Results for crystals that contain antimony: minimum direct gaps

This table covers 8 crystals that contain antimony. Their minimum direct gaps come from PBE calculations run in CP2K. Structures come from a prior relaxation with PBE+D3(BJ). No calculation enters the mean atomic mass, which the formula alone fixes.

```
crystal	mean atomic mass (u)	minimum direct gap (eV)
TaSbF8 (Cmmm)	45.5	2.5
NaNbSb2O6 (P4mm)	45.5	1.2
Sb2S3 (Pnma)	67.9	1.2
LiNbSb2O6 (P4mm)	43.9	1.1
NbSbCl8 (Cmmm)	49.8	0.9
Bi3Sb3Te4Se2 (P3m1)	138.4	0.3
Sb3AsTe4Se2 (Pm)	110.9	0.2
BiSb3Te4Se2 (Pm)	124.3	0.2
```

Split by whether they contain selenium, the crystals differ in mean minimum direct gap: 0.2 eV for those 3, 1.4 eV for the others. Crystals with a larger minimum direct gap mostly have a lower mean atomic mass. The tendency fails for TaSbF8 and LiNbSb2O6. Although TaSbF8 has the larger minimum direct gap, 2.5 eV against 1.1 eV, its mean atomic mass of 45.5 u is higher than the 43.9 u of LiNbSb2O6.